Table of ionisation energy and band gap for films with (001) faces that contain oxygen

Below are calculated values of ionisation energy and band gap for 14 films with (001) faces that contain oxygen. All calculations used PBE in SIESTA. The geometries used here come from an earlier relaxation with PBEsol.

\begin{tabular}{lrrrr}
\hline
crystal & crystal structure & film & ionisation energy (eV) & band gap (eV) \\
\hline
AlHO2(001) & Pa-3 & 7.1 Å & 6.9 & 4.1 \\
ZrO2(001) & P2\_1/c & 5.2 Å & 6.9 & 3.9 \\
ZrHfO4(001) & P2\_1 & 15.6 Å & 4.3 & 3.3 \\
CaMoO4(001) & I4\_1/a & 11.3 Å & 7.2 & 3.2 \\
BaLa2ZrO6(001) & P2\_1/c & 12.0 Å & 3.9 & 3.0 \\
Al2O3(001) & C2/m & 21.9 Å & 6.6 & 2.9 \\
MgTa2O6(001) & P4\_2/mnm & 18.4 Å & 7.3 & 2.7 \\
AlGaO3(001) & C2/m & 11.1 Å & 6.6 & 1.9 \\
TaNO(001) & C2/m & 12.8 Å & 5.9 & 1.6 \\
TiO2(001) & I4\_1/amd & 12.0 Å & 5.9 & 1.4 \\
Al2Ga2GeO8(001) & C2/m & 7.6 Å & 6.6 & 1.3 \\
MnWO4(001) & P2/c & 10.0 Å & 5.1 & 1.0 \\
SnSO(001) & P2\_13 & 8.6 Å & 5.9 & 0.7 \\
GeO2(001) & rutile & 7.2 Å & 6.8 & 0.5 \\
\hline
\end{tabular}

The data give no clear link between the ionisation energy and the band gap. Averaged over the 3 crystals that contain zirconium, the band gap is 3.4 eV. Over the remaining crystals it is 1.9 eV. With an ionisation energy of 6.9 eV for AlHO2(001) and 6.8 eV for GeO2(001), the two are almost equal in ionisation energy. Their band gap, at 4.1 eV and 0.5 eV, is not.